**Defect formation energy and maximum gap near the Fermi level of zirconium vacancies**

We calculated defect formation energy and maximum gap near the Fermi level for 7 zirconium vacancies with PBEsol, using VASP 6.6.1. The table gives the results.

| crystal | crystal structure | defect | defect formation energy (eV) | max. gap near the Fermi level (eV) |
|---|---|---|---|---|
| ZrO2 | Ccce | Zr vacancy, +2% biaxial strain in the (110) plane, cell of 23 atoms | 16.4 | 3.1 |
| Zr3TiO8 | I-42m | Zr vacancy (8-fold site), cell of 23 atoms | 16.7 | 2.8 |
| ZrHfO4 | P-4m2 | Zr vacancy, +1% biaxial strain in the (001) plane, cell of 23 atoms | 16.5 | 3.3 |
| ZrSeO | P4/nmm | Zr vacancy, cell of 23 atoms | 8.1 | 1.0 |
| ZrPI | – | Zr vacancy, sheet, cell of 35 atoms | 4.4 | 0.8 |
| ZrTiMn2O6 | R3 | Zr vacancy, cell of 39 atoms | 6.5 | 0.4 |
| Zr2SN2 | P6_3/mmc | Zr vacancy, cell of 39 atoms | 11.5 | 0.7 |

- Crystals with a higher defect formation energy mostly have a larger maximum gap near the Fermi level.
- The Zr vacancy in Zr3TiO8 departs from this. Its defect formation energy is higher than that of the Zr vacancy in ZrO2 (16.7 eV against 16.4 eV), yet its maximum gap near the Fermi level is smaller (2.8 eV against 3.1 eV).
- The defect formation energy ranges from 4.4 eV for the Zr vacancy in ZrPI to 16.7 eV for the Zr vacancy in Zr3TiO8.

The defects carry no charge, and atoms added or removed are taken from or given to the pure elements.